This table covers 6 sheets that contain molybdenum. Their maximum atomic spin moment and energy above the bulk were calculated with PBE+D3(BJ) using VASP.

| crystal | form | max. spin moment of an atom (μB) | energy above the bulk (J/m²) |
|---|---|---|---|
| CrMoGe2Te6 | single layer | 3.075 | 0.483 |
| Cr2MoS6 | 2 layers | 1.455 | 0.587 |
| YMoSe3 | single layer | 1.024 | 0.510 |
| V2WMoO10 | single layer | 0.895 | 0.613 |
| VMo2Se2S4 | 2 layers | 0.447 | 0.625 |
| VMoTeS3 | 2 layers | 0.412 | 0.648 |

Of the crystals listed, CrMoGe2Te6 has the largest maximum atomic spin moment, 3.075 μB, and VMoTeS3 the smallest, 0.412 μB. Crystals with a larger maximum atomic spin moment tend to have a lower energy above the bulk. Cr2MoS6 runs against this tendency: its maximum atomic spin moment of 1.455 μB is larger than that of YMoSe3 (1.024 μB), yet its energy above the bulk, 0.587 J/m², is higher than the 0.510 J/m² of YMoSe3. Among the 3 crystals that contain vanadium, the maximum atomic spin moment averages 0.585 μB. The remaining crystals average 1.851 μB.